The following values of density and volume per atom were calculated for 8 crystals of 5 elements with GFN1-xTB, using tblite.

| crystal | density (g/cm³) | volume per atom (Å³) |
|---|---|---|
| AlGa4SbAs3P (Cm) | 4.71 | 24.09 |
| AlGaIn2As2P2 (Cm) | 4.68 | 23.87 |
| AlGa3SbAsP2 (Pm) | 4.33 | 23.72 |
| Al2Ga6Sb2AsP5 (Pm) | 4.17 | 23.55 |
| AlGa2In2As2P3 (Cm) | 4.53 | 23.44 |
| Al3InSbAsP2 (Pmm2) | 4.06 | 23.22 |
| AlGa6InAs4P4 (P1) | 4.42 | 23.11 |
| Al3Ga2InAs2P4 (Cm) | 3.74 | 22.52 |

- The density ranges from 3.74 g/cm³ for Al3Ga2InAs2P4 to 4.71 g/cm³ for AlGa4SbAs3P.
- Crystals with a larger volume per atom tend to have a higher density.
- The tendency does not hold for AlGa3SbAsP2 and AlGa2In2As2P3. The volume per atom of AlGa3SbAsP2 is larger, 23.72 Å³ against 23.44 Å³, but its density, 4.33 g/cm³, is lower than that of AlGa2In2As2P3, 4.53 g/cm³.
- The relation used is: density in g/cm³ = 1.6605 × mean atomic mass in u / volume per atom in Å³.